The table lists the mean nearest-neighbour distance, minimum direct gap, electron affinity and surface energy of 6 films that contain indium, all calculated with LDA in CP2K.

```json
[
  {"crystal": "Sc2InN3(010)", "crystal structure": "Immm", "film": "6.8 Å", "mean nearest-neighbour distance (Å)": 2.20, "minimum direct gap (eV)": 1.308, "electron affinity (eV)": 3.3, "surface energy (J/m²)": 1.27},
  {"crystal": "In2IBr(010)", "crystal structure": "Amm2", "film": "4.6 Å", "mean nearest-neighbour distance (Å)": 2.99, "minimum direct gap (eV)": 1.815, "electron affinity (eV)": 3.6, "surface energy (J/m²)": 0.20},
  {"crystal": "Al2In2BAs5(010)", "crystal structure": "Cm", "film": "4.0 Å", "mean nearest-neighbour distance (Å)": 2.27, "minimum direct gap (eV)": 1.594, "electron affinity (eV)": 3.9, "surface energy (J/m²)": 0.61},
  {"crystal": "GaIn2As3(100)", "crystal structure": "Imm2", "film": "8.4 Å", "mean nearest-neighbour distance (Å)": 2.49, "minimum direct gap (eV)": 0.936, "electron affinity (eV)": 4.0, "surface energy (J/m²)": 0.66},
  {"crystal": "AlInAs2(11-20)", "crystal structure": "P3m1", "film": "6.2 Å", "mean nearest-neighbour distance (Å)": 2.47, "minimum direct gap (eV)": 1.260, "electron affinity (eV)": 4.5, "surface energy (J/m²)": 0.71},
  {"crystal": "GaIn2P3(010)", "crystal structure": "Imm2", "film": "6.1 Å", "mean nearest-neighbour distance (Å)": 2.43, "minimum direct gap (eV)": 0.894, "electron affinity (eV)": 4.7, "surface energy (J/m²)": 0.90}
]
```

- Where the minimum direct gap is larger, the electron affinity is usually smaller.
- Compare In2IBr(010) and Sc2InN3(010). Although the minimum direct gap of In2IBr(010) is larger (1.815 eV against 1.308 eV), its electron affinity (3.6 eV) is larger than the 3.3 eV of Sc2InN3(010).
- The electron affinity ranges from 3.3 eV for Sc2InN3(010) to 4.7 eV for GaIn2P3(010).